Below you will find 10 crystals that contain selenium, together with their shortest interatomic distance, density and band gap. These numbers were calculated using the unnamed plane-wave code and r2SCAN. Unlike the other columns, the mean atomic mass is simply worked out from the formula of each crystal.

```
crystal,structure,shortest distance (Å),mean atomic mass (u),density (g/cm³),band gap (eV)
BeSe,zinc blende,2.23,44.0,4.25,3.12
MgSe,rock salt,2.74,51.6,4.19,2.48
CaSe,zinc blende,2.84,59.5,2.80,3.69
SiSe2,Ibam,2.28,62.0,3.37,2.31
GaCuSe2,chalcopyrite,2.41,72.8,5.54,0.57
YSe,rock salt,2.88,83.9,5.83,0.00
CdSe,zinc blende,2.66,95.7,5.51,1.03
WSe2,Fm-3m,2.71,113.9,9.25,0.00
WSe2,rutile,2.50,113.9,8.84,0.00
HgSe,zinc blende,2.68,139.8,7.85,0.00
```

Of the crystals in the table, WSe2 (Fm-3m) has the highest density, at 9.25 g/cm³, and CaSe has the lowest, at 2.80 g/cm³. The band gap and the density tend to move in opposite directions in this table, although not without exception. Compared with SiSe2, BeSe has the larger band gap (3.12 eV against 2.31 eV), yet its density of 4.25 g/cm³ is higher than the 3.37 g/cm³ of SiSe2.